### Crystals of space group P6/mmm that contain oxygen: band gaps

This table holds calculated band gaps for 7 crystals of space group P6/mmm that contain oxygen. The calculations used HSE06@PBE as implemented in GPAW. All structures had been relaxed with PBE prior to the calculations. Mean atomic mass: from the formula, not computed.

```
crystal   mean atomic mass (u)  band gap (eV)
KAs4ClO6                  39.2            4.4
WO3                       58.0            2.2
Y2O3                      45.2            3.6
In2O3                     55.5            1.9
La2O3                     65.2            3.1
KAs4IO6                   46.8            3.4
KAs4BrO6                  42.9            4.0
```

Where the mean atomic mass is higher, the band gap is usually smaller. La2O3 has a higher mean atomic mass than In2O3 (65.2 u against 55.5 u). Its band gap is nevertheless larger: 3.1 eV against 1.9 eV.